None of the values in this table are measured. The formation energy, net spin moment per atom and mean nearest-neighbour distance of these 10 crystals that contain strontium come from PBEsol calculations carried out in the unnamed plane-wave code. Do not confuse the mean atomic mass with the calculated values. It is taken from the formula.

| crystal | formation energy (eV/atom) | net moment per atom (μB) | mean nearest-neighbour distance (Å) | mean atomic mass (u) |
|---|---|---|---|---|
| Sr2CrHgS4 (P4/mmm) | −1.14 | 0.0 | 2.4797 | 69.5 |
| Sr5Cr5Si6 (Cm) | 0.03 | 0.2 | 2.4536 | 54.2 |
| SrFeTeO (Cmcm) | −1.13 | 0.7 | 2.2437 | 71.8 |
| Sr3Ru2SnO9 (P4/mmm) | −1.98 | 0.3 | 2.1248 | 48.5 |
| Sr4CoSbO8 (C2/m) | −2.29 | 0.1 | 2.0924 | 47.1 |
| SrRu2PbO6 (I-42m) | −1.44 | 0.3 | 2.0893 | 59.3 |
| Sr2CoTeO6 (I4/m) | −1.90 | 0.3 | 2.0841 | 45.8 |
| Sr2NiTeO6 (I4/m) | −1.90 | 0.2 | 2.0737 | 45.8 |
| SrCaRh3O8 (R3m) | −1.54 | 0.0 | 2.0406 | 43.4 |
| BaSrCo6O8 (Immm) | −1.22 | 0.6 | 1.9627 | 44.2 |

In this table there is no clear relation between net spin moment per atom and mean atomic mass.